Computed static permittivity and density for crystals of space group I-4 that contain oxygen

We consider 8 crystals of space group I-4 that contain oxygen. Their static permittivity and density were calculated at the PBEsol level with VASP and are listed in the table.

```
crystal    static relative permittivity  density (g/cm³)
RbKTc2O8                              6            3.514
GaNO4                                 7            3.693
LiPbBO4                              11            5.856
CaMo2PbO8                            17            5.697
YV2InO8                              19            5.318
BaW2PbO8                             21            7.388
WMoPb2O8                             24            7.710
Zr2GeSnO8                            32            6.356
```

Among these crystals, WMoPb2O8 has the highest density, 7.710 g/cm³, and RbKTc2O8 the lowest, 3.514 g/cm³. As a rule, though not without exceptions, the crystals with the higher densities also show the higher static permittivities. Compared with YV2InO8, LiPbBO4 has a higher density (5.856 g/cm³ versus 5.318 g/cm³) but a static permittivity that is lower (11 versus 19), contrary to the general tendency. Averaged over the 4 crystals that contain lead, the density is 6.663 g/cm³. For the remaining crystals, the average is 4.720 g/cm³.